What follows is a table of 8 crystals of two elements. The elastic constant C13, minimum direct gap and Young's modulus in it were calculated at the rev-vdW-DF2 level with CP2K.

```
crystal,structure,C13 (GPa),minimum direct gap (eV),Young's modulus (GPa)
Sb2S3,R-3m,23.71,0.171,65.52
AlAs,wurtzite,30.65,1.731,98.02
BP,wurtzite,21.43,2.824,366.45
HfO2,CdI2 type,14.02,4.995,126.26
ZrO2,CdI2 type,-4.89,4.337,89.59
CdCl2,R-3m,11.54,3.215,27.09
SiGe,R-3m,28.62,0.359,131.71
GeO2,rutile,144.59,1.041,318.03
```

There is a general tendency for the minimum direct gap to be smaller when the elastic constant C13 is higher, but it is a tendency, not a strict rule. AlAs and Sb2S3 go against the trend. The elastic constant C13 is higher for AlAs (30.65 GPa versus 23.71 GPa), but the minimum direct gap of AlAs (1.731 eV) is larger than that of Sb2S3 (0.171 eV). In this set, HfO2 has the largest minimum direct gap, 4.995 eV, and Sb2S3 the smallest, 0.171 eV. Averaged over the 3 crystals that contain oxygen, the minimum direct gap comes to 3.458 eV, compared with 1.660 eV for the remaining ones.